Calculations with LDA in Quantum ESPRESSO give the ionisation energy, mean nearest-neighbour distance, surface energy and minimum direct gap of 14 films with (11-20) faces, collected in the table.

\begin{tabular}{lrrrrrr}
\hline
crystal & crystal structure & film & ionisation energy (eV) & mean nearest-neighbour distance (Å) & surface energy (J/m²) & minimum direct gap (eV) \\
\hline
CdHgSeS(11-20) & P3m1 & 4.2 Å & 5.88 & 2.4535 & 0.3 & 1.73 \\
Pb2TeSe(11-20) & R-3m & 4.4 Å & 4.92 & 2.8410 & 0.3 & 1.24 \\
CaHfO2F2(11-20) & R3m & 3.7 Å & 6.52 & 2.0352 & 0.8 & 4.71 \\
LiGaO2(11-20) & R-3m & 5.8 Å & 6.28 & 1.8870 & 1.8 & 2.62 \\
LiAsO3(11-20) & R-3 & 9.6 Å & 7.73 & 1.8151 & 1.3 & 2.88 \\
GaInAsN(11-20) & R3m & 5.6 Å & 5.20 & 2.0575 & 0.9 & 0.57 \\
Hg3TeS2(11-20) & P3m1 & 6.4 Å & 5.44 & 2.5204 & 0.3 & 0.72 \\
AlGaO3(11-20) & R3c & 7.3 Å & 7.34 & 1.8336 & 2.0 & 2.36 \\
Cd2TeSe(11-20) & P3m1 & 4.4 Å & 5.84 & 2.5831 & 0.3 & 2.10 \\
Cd5Te4S(11-20) & R3m & 8.9 Å & 5.52 & 2.6572 & 0.3 & 1.32 \\
Y2Ni2SiTe(11-20) & R3m & 8.6 Å & 3.49 & 2.4589 & 1.5 & 0.22 \\
LiNbO3(11-20) & R3c & 10.1 Å & 7.29 & 1.8678 & 1.4 & 3.11 \\
K2ICl(11-20) & R-3m & 11.4 Å & 5.53 & 3.0792 & 0.3 & 3.61 \\
ZnS(11-20) & R3m & 5.6 Å & 6.31 & 2.2393 & 0.7 & 2.64 \\
\hline
\end{tabular}

With 4.71 eV, CaHfO2F2(11-20) shows the largest minimum direct gap. Y2Ni2SiTe(11-20) shows the smallest, with 0.22 eV. A higher ionisation energy mostly goes with a larger minimum direct gap. Compared with K2ICl(11-20), AlGaO3(11-20) has a higher ionisation energy, 7.34 eV against 5.53 eV, and nevertheless a smaller minimum direct gap, 2.36 eV against 3.61 eV. The mean minimum direct gap is 1.12 eV among the 5 crystals that contain tellurium and 2.69 eV among the others.